The table below lists the density of states near the Fermi level and mean nearest-neighbour distance of 13 films with (001) faces, calculated with PBE in VASP 6.6.1.

```json
[
  {"crystal": "Pd3Pt2(001)", "crystal structure": "Immm", "film": "20.9 Å", "DOS within 0.2 eV of the Fermi level (states/eV per atom)": 2.1, "mean nearest-neighbour distance (Å)": 2.7584},
  {"crystal": "NiPd(001)", "crystal structure": "Pmmn", "film": "5.4 Å", "DOS within 0.2 eV of the Fermi level (states/eV per atom)": 1.8, "mean nearest-neighbour distance (Å)": 2.5159},
  {"crystal": "Co3Ir2(001)", "crystal structure": "Immm", "film": "6.5 Å", "DOS within 0.2 eV of the Fermi level (states/eV per atom)": 1.6, "mean nearest-neighbour distance (Å)": 2.4717},
  {"crystal": "NdO(001)", "crystal structure": "rock salt", "film": "5.0 Å", "DOS within 0.2 eV of the Fermi level (states/eV per atom)": 1.6, "mean nearest-neighbour distance (Å)": 2.4206},
  {"crystal": "CoRu(001)", "crystal structure": "P2/m", "film": "12.7 Å", "DOS within 0.2 eV of the Fermi level (states/eV per atom)": 1.5, "mean nearest-neighbour distance (Å)": 2.5178},
  {"crystal": "TiMo(001)", "crystal structure": "P2_1/m", "film": "15.2 Å", "DOS within 0.2 eV of the Fermi level (states/eV per atom)": 1.3, "mean nearest-neighbour distance (Å)": 2.5894},
  {"crystal": "Ir(001)", "crystal structure": "fcc", "film": "11.6 Å", "DOS within 0.2 eV of the Fermi level (states/eV per atom)": 1.0, "mean nearest-neighbour distance (Å)": 2.6914},
  {"crystal": "AlSb2As3(001)", "crystal structure": "–", "film": "8 Å, Sb at the surface", "DOS within 0.2 eV of the Fermi level (states/eV per atom)": 0.4, "mean nearest-neighbour distance (Å)": 2.6083},
  {"crystal": "Ni2SiGe(001)", "crystal structure": "P2_1", "film": "4.7 Å", "DOS within 0.2 eV of the Fermi level (states/eV per atom)": 0.4, "mean nearest-neighbour distance (Å)": 2.3558},
  {"crystal": "Sr2VO4(001)", "crystal structure": "I4/mmm", "film": "6.4 Å", "DOS within 0.2 eV of the Fermi level (states/eV per atom)": 0.4, "mean nearest-neighbour distance (Å)": 2.1485},
  {"crystal": "HfSi2(001)", "crystal structure": "Cmcm", "film": "7.3 Å", "DOS within 0.2 eV of the Fermi level (states/eV per atom)": 0.4, "mean nearest-neighbour distance (Å)": 2.5226},
  {"crystal": "Li2AgAu2(001)", "crystal structure": "–", "film": "7 Å, Li at the surface", "DOS within 0.2 eV of the Fermi level (states/eV per atom)": 0.3, "mean nearest-neighbour distance (Å)": 2.6745},
  {"crystal": "LaSb(001)", "crystal structure": "–", "film": "13 Å, La at the surface", "DOS within 0.2 eV of the Fermi level (states/eV per atom)": 0.1, "mean nearest-neighbour distance (Å)": 3.2308}
]
```

Among these crystals, LaSb(001) shows the largest mean nearest-neighbour distance (3.2308 Å), while Sr2VO4(001) shows the smallest (2.1485 Å). No clear relation between the mean nearest-neighbour distance and the density of states near the Fermi level is apparent in this table. In terms of mean nearest-neighbour distance, TiMo(001) (2.5894 Å) and AlSb2As3(001) (2.6083 Å) are almost indistinguishable. Their density of states near the Fermi level, however, is 1.3 states/eV per atom and 0.4 states/eV per atom respectively.